## Crystals that contain niobium compared by densities of states near the Fermi level

We calculated the densities of states near the Fermi level of 17 crystals that contain niobium with PBE. The calculations used CP2K. The table gives the results. The crystal structures were relaxed with PBEsol beforehand. The mean atomic mass comes from the chemical formula, not from the calculations.

| crystal | structure | DOS within 0.2 eV of the Fermi level (states/eV per atom) | mean atomic mass (u) |
|---|---|---|---|
| NbSi4C5 | Imm2 | 0.21 | 27 |
| Li2NbOsN6 | R-3 | 0.58 | 38 |
| Ti2NbN3 | Immm | 0.40 | 38 |
| NbMoB4 | P6/mmm | 0.39 | 39 |
| ZrTiNbN3 | Imm2 | 0.39 | 46 |
| Sr2NbRuO6 | C2/m | 0.31 | 47 |
| ZrNb3CN3 | Pm | 0.38 | 53 |
| ZrNbN2 | P-6m2 | 0.37 | 53 |
| TaNb2C3 | P-3m1 | 0.31 | 67 |
| YNbFe4 | F-43m | 0.71 | 68 |
| Nb3Co3SiGe2 | P-62m | 0.69 | 70 |
| ZrNb | P2_1/m | 1.44 | 92 |
| Nb3Mo4 | C2/m | 0.55 | 95 |
| NbRu | Cmmm | 1.20 | 97 |
| LuNbMo4 | F-43m | 0.51 | 109 |
| Nb3Au | Pm-3n | 1.39 | 119 |
| Ti2Ta2NbIr5 | P4/mmm | 0.78 | 151 |

- The highest density of states near the Fermi level in the table belongs to ZrNb (1.44 states/eV per atom). The lowest density of states near the Fermi level belongs to NbSi4C5 (0.21 states/eV per atom).
- In most cases, a higher mean atomic mass goes with a higher density of states near the Fermi level.
- TaNb2C3 and Li2NbOsN6 go against this trend. The mean atomic mass of TaNb2C3 is higher (67 u against 38 u). Yet its density of states near the Fermi level is lower: 0.31 states/eV per atom against 0.58 states/eV per atom.
- ZrNbN2 and Ti2NbN3 form another counterexample. The mean atomic mass of ZrNbN2 is higher (53 u against 38 u), while its density of states near the Fermi level is lower (0.37 states/eV per atom against 0.40 states/eV per atom).
- For the 3 crystals that contain carbon, the density of states near the Fermi level averages 0.30 states/eV per atom. The remaining crystals average 0.69 states/eV per atom.